Band gaps of crystals that contain oxygen

With HSE06 in VASP, the band gaps were calculated for 14 crystals that contain oxygen. The table collects the results. These calculations start from structures that had already been relaxed with PBEsol. No calculation is needed for the mean atomic mass, which follows from the formula alone.

| crystal | structure | mean atomic mass (u) | band gap (eV) |
|---|---|---|---|
| SiO2 | Pna2_1 | 20 | 7.49 |
| TiSi2O6 | C222 | 22 | 5.97 |
| ZnSiO3 | Ibam | 28 | 5.37 |
| Ti4GeSnO12 | C222 | 32 | 5.19 |
| Mg4GeSnO8 | P2/m | 30 | 4.90 |
| RbLaO2 | R-3m | 64 | 4.84 |
| Mg2TiO4 | Imma | 23 | 4.35 |
| LaAl2BiO6 | P4_2/mcm | 50 | 3.97 |
| HfSO | P2_13 | 76 | 3.96 |
| CuScO2 | R-3m | 35 | 3.00 |
| Mg2CdO3 | I4/mmm | 35 | 2.73 |
| Ba2TiPbO6 | P4/mmm | 63 | 2.01 |
| VPb2SbO6 | Pmm2 | 68 | 0.00 |
| KLaRu2O6 | P4/mmm | 48 | 0.00 |

For Mg4GeSnO8 the band gap is 4.90 eV, for RbLaO2 it is 4.84 eV, almost the same. The mean atomic mass differs clearly, with 30 u for Mg4GeSnO8 and 64 u for RbLaO2. Across the table, a lower mean atomic mass is mostly found in crystals whose band gap is larger. Not every pair follows this. RbLaO2 has a larger band gap than Mg2CdO3, 4.84 eV against 2.73 eV, yet its mean atomic mass is higher: 64 u against 35 u. With a band gap of 3.96 eV against 0.00 eV for KLaRu2O6, HfSO has the larger band gap of the two. Here too the tendency fails, since the mean atomic mass of HfSO (76 u) is higher than that of KLaRu2O6 (48 u). Of the entries, 3 contain silicon. Their mean band gap is 6.28 eV, while the remaining crystals average 3.18 eV.